### Maximum atomic spin moments for a set of crystals of three elements

For 6 crystals of three elements, the following table gives the maximum atomic spin moments as calculated with PBE in SIESTA 5.4.2. Unlike the other values, the mean atomic mass follows from the formula and requires no calculation.

```json
[
  {"crystal": "BaCrSb2", "structure": "I4/mmm", "mean atomic mass (u)": 108.21, "max. spin moment of an atom (μB)": 3.677},
  {"crystal": "MgCr2Se4", "structure": "spinel", "mean atomic mass (u)": 63.45, "max. spin moment of an atom (μB)": 3.228},
  {"crystal": "LaCrSb3", "structure": "Pbcm", "mean atomic mass (u)": 111.24, "max. spin moment of an atom (μB)": 2.891},
  {"crystal": "LaFeS3", "structure": "R3m", "mean atomic mass (u)": 58.19, "max. spin moment of an atom (μB)": 2.825},
  {"crystal": "TiCr3N", "structure": "R-3m", "mean atomic mass (u)": 43.57, "max. spin moment of an atom (μB)": 1.079},
  {"crystal": "TiNbO4", "structure": "P-42_1m", "mean atomic mass (u)": 34.13, "max. spin moment of an atom (μB)": 0.301}
]
```

Where the mean atomic mass is higher, the maximum atomic spin moment is mostly larger too. LaCrSb3 and BaCrSb2 go against this tendency: LaCrSb3 has the higher mean atomic mass (111.24 u against 108.21 u), yet its maximum atomic spin moment is smaller (2.891 μB against 3.677 μB). BaCrSb2 has the largest maximum atomic spin moment in the table, 3.677 μB, and TiNbO4 has the smallest, 0.301 μB.